This table covers 10 crystals of space group I-4 that contain oxygen. Their transverse speed of sound and band gap were calculated with PBEsol using the unnamed code. Being fixed by the formula, the mean atomic mass is listed for reference and was not calculated.

```
crystal    transverse speed of sound (km/s)  band gap (eV)  mean atomic mass (u)
BeSO4                                   3.7          6.999                 17.51
AlPO4                                   3.2          5.761                 20.33
ScPO4                                   2.9          5.258                 23.32
LiAgB2O4                                3.9          2.563                 25.05
Zn4SiGeO8                               2.9          2.314                 35.02
YV2InO8                                 3.0          2.031                 36.13
Zn4SiSnO8                               2.5          1.741                 38.31
LuYV2O8                                 3.2          2.658                 41.15
HfZn4SiO8                               2.3          2.426                 42.58
BaCaW2O8                                2.0          4.243                 56.09
```

The mean atomic mass and the transverse speed of sound mostly move in opposite directions in this table. LuYV2O8 runs against this tendency: its mean atomic mass of 41.15 u is higher than that of ScPO4 (23.32 u), yet its transverse speed of sound, 3.2 km/s, is higher than the 2.9 km/s of ScPO4. Another exception is formed by LiAgB2O4 and AlPO4, since LiAgB2O4 combines the higher mean atomic mass (25.05 u, versus 20.33 u for AlPO4) with a transverse speed of sound that is higher (3.9 km/s, versus 3.2 km/s). In this set the transverse speed of sound is highest for LiAgB2O4 (3.9 km/s) and lowest for BaCaW2O8 (2.0 km/s). Among the 3 crystals that contain silicon, the transverse speed of sound averages 2.6 km/s. The remaining crystals average 3.1 km/s.